Here we summarize MS2 calculations in VASP 6.6.1 of the band gaps for 8 crystals of three elements. All calculations start from structures relaxed with PBE. Only the mean atomic mass is not a calculated result. It is obtained from the chemical formula.

```
crystal   structure  band gap (eV)  mean atomic mass (u)
MgZnO2         P3m1            1.6                 30.42
TiGeO4         Cmmm            1.6                 30.75
TaAlO4       I4_1/a            3.7                 45.32
InBP2           R3m            0.3                 46.89
Zr2NbN3       P-3m1            0.0                 52.90
NbV2Al         Ama2            0.0                 55.44
TiWC           P3m1            0.0                 81.24
Pb3Te2Se      P-3m1            0.7                159.30
```

On the whole, a larger band gap goes with a lower mean atomic mass, but not in every case. Compare Pb3Te2Se and Zr2NbN3. The band gap is larger for Pb3Te2Se (0.7 eV against 0.0 eV), but the mean atomic mass of Pb3Te2Se is higher (159.30 u against 52.90 u), contrary to the trend. The 3 crystals that contain oxygen have a mean band gap of 2.3 eV, and the others one of 0.2 eV.